Computed values for crystals that contain oxygen: maximum atomic spin moment, density and formation energy

The table summarizes r2SCAN results from the unnamed code for the maximum atomic spin moment, density and formation energy of 9 crystals that contain oxygen.

| crystal | max. spin moment of an atom (μB) | density (g/cm³) | formation energy (eV/atom) |
|---|---|---|---|
| ScCrO3 (R3c) | 2.49 | 4.579 | −3.1196 |
| Ti2CoNiO6 (R3) | 2.52 | 5.083 | −2.4740 |
| Sr2Fe2Se2OF2 (I4/mmm) | 3.44 | 5.334 | −2.3155 |
| Sr2TiRuO6 (Fm-3m) | 1.25 | 5.812 | −2.7700 |
| La2MoO2 (I4/mmm) | 4.00 | 5.874 | −1.8239 |
| NaHf2FeO6 (Amm2) | 3.69 | 6.462 | −2.6878 |
| La2TiInO6 (R-3) | 0.67 | 6.740 | −3.1200 |
| TiTaO4 (P-4m2) | 0.63 | 7.902 | −2.9985 |
| Co2PtO4 (Imma) | 2.57 | 8.076 | −0.9418 |

Broadly, crystals with a higher formation energy also tend to have a larger maximum atomic spin moment. Co2PtO4 does not fit this tendency: its formation energy is higher than that of NaHf2FeO6 (−0.9418 eV/atom against −2.6878 eV/atom), yet its maximum atomic spin moment is smaller (2.57 μB against 3.69 μB). A close match in formation energy does not guarantee a similar maximum atomic spin moment. For ScCrO3 and La2TiInO6, the formation energy is −3.1196 eV/atom and −3.1200 eV/atom, while the maximum atomic spin moment is 2.49 μB and 0.67 μB.